## Change in volume per atom and distance to the site's neighbours in point defects in crystals that contain magnesium

We calculated the change in volume per atom and distance to the site's neighbours of 10 point defects in crystals that contain magnesium. The method was PET-OMat-S. The program was UPET. The results are collected in the table below.

```
crystal    crystal structure                      defect  change in volume (%)  mean distance to neighbours (Å)
MgCO3                   R-3c  Cd-doped, cell of 40 atoms                   3.2                            2.297
Mg2Zn3O5                 R3m  Cd-doped, cell of 30 atoms                   2.2                            2.199
Mg3CdF8                 Cmcm  In-doped, cell of 24 atoms                   6.4                            2.233
Mg2Mn2N                 Cmmm  Cd-doped, cell of 30 atoms                   1.4                            2.999
MgMn2O4               I4_1/a                     6.25% N                  -0.5                            1.970
MgCu2            cubic Laves  Li-doped, cell of 24 atoms                   0.5                            2.479
LaMg2Al3              P6/mmm  Zn-doped, cell of 36 atoms                  -1.0                            2.762
MgZnO2                  Pmmn                      25% Na                   2.2                            2.275
Mg3ZnO4                Pm-3m  Al-doped, cell of 64 atoms                  -0.1                            1.961
MgTi2CdO6                 R3  Zr-doped, cell of 40 atoms                   1.8                            2.109
```

We looked for a connection between the distance to the site's neighbours and the change in volume per atom. In this table, none is clearly visible. Some crystals contain oxygen. There are 6 of them. On average, their distance to the site's neighbours is 2.135 Å. For the others, the average is 2.618 Å. Cd-doped Mg2Zn3O5 and In-doped Mg3CdF8 make an instructive pair. The distance to the site's neighbours is 2.199 Å for Cd-doped Mg2Zn3O5 and 2.233 Å for In-doped Mg3CdF8. The change in volume per atom, however, is 2.2 % for Cd-doped Mg2Zn3O5 and 6.4 % for In-doped Mg3CdF8. Let us start with the distance to the site's neighbours. Cd-doped Mg2Mn2N has the largest distance to the site's neighbours in the table, at 2.999 Å. Al-doped Mg3ZnO4 has the smallest, at 1.961 Å.